**Overview of minimum direct gap, elastic constant C44 and longitudinal speed of sound in crystals of four elements**

The following 13 crystals of four elements were calculated with r2SCAN in the unnamed plane-wave code. The table gives their minimum direct gap, elastic constant C44 and longitudinal speed of sound.

```
crystal     structure  minimum direct gap (eV)  C44 (GPa)  longitudinal speed of sound (km/s)
LaSc2S4Br      P4/mmm                    0.980       7.68                               5.082
AlInAu2O4        R-3m                    1.934      23.67                               4.825
LiInCo4Se8      F-43m                    0.866      48.22                               4.601
Cu2HgSiSe4      I-42m                    0.225      34.91                               4.036
Y2Sc5InN8      P4/mmm                    0.635     146.44                               8.495
Al6Sb3As2P       P3m1                    0.878      33.20                               5.509
Ga2CuPSe2       I-4m2                    0.563      49.34                               4.983
LaSc2S4I       P4/mmm                    0.981       6.95                               4.800
Mg2SiSnN4         I-4                    2.957     133.38                               7.937
Al3Ga2InN6       P31m                    2.625      94.55                               8.181
GaInCdTe4         I-4                    1.462      21.55                               2.984
Zn2AlAgTe4      I-42m                    1.583      28.72                               3.764
Ca2AlAgTe4      I-42m                    2.231       1.62                               3.100
```

At 146.44 GPa, the elastic constant C44 of Y2Sc5InN8 is the highest in the set. The elastic constant C44 of Ca2AlAgTe4, 1.62 GPa, is the lowest. The elastic constant C44 mostly increases along with the longitudinal speed of sound, with some exceptions.

Compare LaSc2S4Br and Cu2HgSiSe4: the longitudinal speed of sound is 5.082 km/s for LaSc2S4Br and 4.036 km/s for Cu2HgSiSe4, so LaSc2S4Br has the higher longitudinal speed of sound. Its elastic constant C44 is nevertheless lower, at 7.68 GPa against 34.91 GPa. The comparison of LaSc2S4I with Zn2AlAgTe4 gives another exception. Although LaSc2S4I has a higher longitudinal speed of sound (4.800 km/s versus 3.764 km/s), its elastic constant C44 is lower: 6.95 GPa against 28.72 GPa for Zn2AlAgTe4. Crystals that contain nitrogen, 3 in total, average 124.79 GPa in elastic constant C44, compared with 25.59 GPa for the remaining ones.